For each of 9 films with (100) faces the table gives ionisation energy, minimum direct gap and electron affinity from PBEsol calculations run in GPAW 26.7.0. Geometries come from an earlier relaxation with LDA.

<table>
<tr><th>crystal</th><th>crystal structure</th><th>film</th><th>ionisation energy (eV)</th><th>minimum direct gap (eV)</th><th>electron affinity (eV)</th></tr>
<tr><td>ZrTiO4(100)</td><td>I-4m2</td><td>7.7 Å</td><td>6.8</td><td>3.2</td><td>3.93</td></tr>
<tr><td>PbClF(100)</td><td>P4/nmm</td><td>10.0 Å</td><td>6.2</td><td>3.5</td><td>2.86</td></tr>
<tr><td>Li2HfO3(100)</td><td>C2/m</td><td>9.3 Å</td><td>6.0</td><td>4.6</td><td>1.97</td></tr>
<tr><td>Sc2SeS2(100)</td><td>I-4m2</td><td>7.6 Å</td><td>5.7</td><td>0.4</td><td>5.25</td></tr>
<tr><td>GaTlSe2(100)</td><td>I4/mcm</td><td>11.7 Å</td><td>5.4</td><td>0.5</td><td>4.84</td></tr>
<tr><td>GaCu2BSe4(100)</td><td>I-4</td><td>13.3 Å</td><td>5.0</td><td>0.5</td><td>4.68</td></tr>
<tr><td>Si2GeC(100)</td><td>Pmn2_1</td><td>10.1 Å</td><td>4.8</td><td>0.7</td><td>4.56</td></tr>
<tr><td>GaInSb2(100)</td><td>Pmn2_1</td><td>8.8 Å</td><td>4.8</td><td>1.3</td><td>3.84</td></tr>
<tr><td>YBiTeO2(100)</td><td>I4mm</td><td>3.9 Å</td><td>4.5</td><td>1.7</td><td>2.75</td></tr>
</table>

On the whole, the electron affinity is smaller for crystals whose minimum direct gap is larger. Not every pair fits. Although the minimum direct gap of ZrTiO4(100) is larger than that of GaInSb2(100) (3.2 eV, 1.3 eV), its electron affinity, 3.93 eV, is larger than the 3.84 eV of GaInSb2(100).